**Films that contain tantalum: calculated ionisation energy and minimum direct gap**

For 9 films that contain tantalum, the ionisation energy and minimum direct gap were calculated with PBE using VASP 6.6.1, and the results are collected in the table. All structures used here had first been relaxed with PBEsol.

\begin{tabular}{lrrrr}
\hline
crystal & crystal structure & film & ionisation energy (eV) & minimum direct gap (eV) \\
\hline
TaInSe2S2(001) & P2\_1/c & 12.7 Å & 5.796 & 0.45 \\
TaBiO4(110) & I4\_1/amd & 7.9 Å & 7.328 & 3.14 \\
TaBO4(110) & I4\_1/amd & 13.2 Å & 8.002 & 3.39 \\
ScTaO4(001) & C2/m & 19.5 Å & 6.674 & 3.67 \\
TaAlO4(010) & Pbcn & 16.9 Å & 7.025 & 3.36 \\
Ta2O5(010) & Cmmm & 19.5 Å & 5.571 & 1.99 \\
TaNbO5(010) & Cm & 7.7 Å & 6.439 & 2.84 \\
Hf3Ta2O10(001) & – & 8 Å, Ta at the surface & 3.322 & 0.64 \\
BaTaSbO6(11-20) & P312 & 5.4 Å & 6.330 & 2.58 \\
\hline
\end{tabular}

Of the crystals in the table, ScTaO4(001) had the largest minimum direct gap, at 3.67 eV, and TaInSe2S2(001) the smallest minimum direct gap, at 0.45 eV. Crystals with a larger minimum direct gap mostly had a higher ionisation energy as well. ScTaO4(001) did not follow this tendency. Its minimum direct gap was larger than that of TaBiO4(110) (3.67 eV against 3.14 eV), yet its ionisation energy was lower, at 6.674 eV against 7.328 eV.